Computed shear modulus, volume per atom and elastic constant C12 for crystals of space group R3m that contain sulfur

For 14 crystals of space group R3m that contain sulfur, the table reports the shear modulus, volume per atom and elastic constant C12 as calculated with MACE-MPA-0 in MACE.

| crystal | shear modulus (GPa) | volume per atom (Å³) | C12 (GPa) |
|---|---|---|---|
| AlAgSeS | 10 | 24.190 | 35 |
| Mg4CdTeS4 | 15 | 25.953 | 38 |
| Ge4TeS3 | 8 | 25.467 | 12 |
| ZnHgS2 | 22 | 23.507 | 40 |
| Zn5Te4S | 21 | 27.970 | 34 |
| MgZnS2 | 24 | 21.696 | 47 |
| GeS | 20 | 21.007 | 33 |
| Zn3Hg2Se4S | 19 | 25.722 | 35 |
| MgAlGa3CdS8 | 28 | 19.996 | 61 |
| Zn4HgSeS4 | 26 | 22.194 | 46 |
| ZnS | 31 | 20.230 | 55 |
| Sn4SeS7 | 25 | 24.328 | 21 |
| PtPbTeS | 9 | 24.322 | 40 |
| Hg7Se5S2 | 13 | 29.919 | 31 |

Of all entries, MgAlGa3CdS8 has the highest elastic constant C12 (61 GPa) and Ge4TeS3 the lowest elastic constant C12 (12 GPa). The elastic constant C12 and the volume per atom mostly run in opposite directions: a higher elastic constant C12 usually comes with a smaller volume per atom. Against the trend, the volume per atom of PtPbTeS is larger than that of GeS, 24.322 Å³ against 21.007 Å³, although its elastic constant C12 is higher, 40 GPa against 33 GPa. The 3 crystals that contain magnesium have a mean elastic constant C12 of 49 GPa, the others a mean of 35 GPa.